The formation energy and volume per atom shown here for 10 crystals of space group P-6m2 come from PET-OMat-S calculations run in UPET. The mean atomic mass column comes straight from the chemical formula, not from the calculations.

```
crystal     mean atomic mass (u)  formation energy (eV/atom)  volume per atom (Å³)
In2BiSb3                   134.0                       0.093                29.598
SrAlSi                      47.6                      -0.394                24.923
Al6CoPt                     52.0                      -0.456                15.332
ScVAlC                      33.7                      -0.474                14.396
Rh9Mo                      102.2                      -0.019                14.245
GaInCo2Cu2                  71.6                       0.106                13.561
Al3Cu12Sn                   60.1                      -0.129                12.912
ZrRuN2                      55.1                      -0.218                11.083
Ta4NbN5                     88.7                      -1.186                10.985
WMo2C3                      68.6                      -0.204                10.459
```

At 29.598 Å³, the volume per atom of In2BiSb3 is the largest volume per atom here. The smallest volume per atom is that of WMo2C3, at 10.459 Å³. Knowing the mean atomic mass of a crystal here doesn't tell you much about its volume per atom.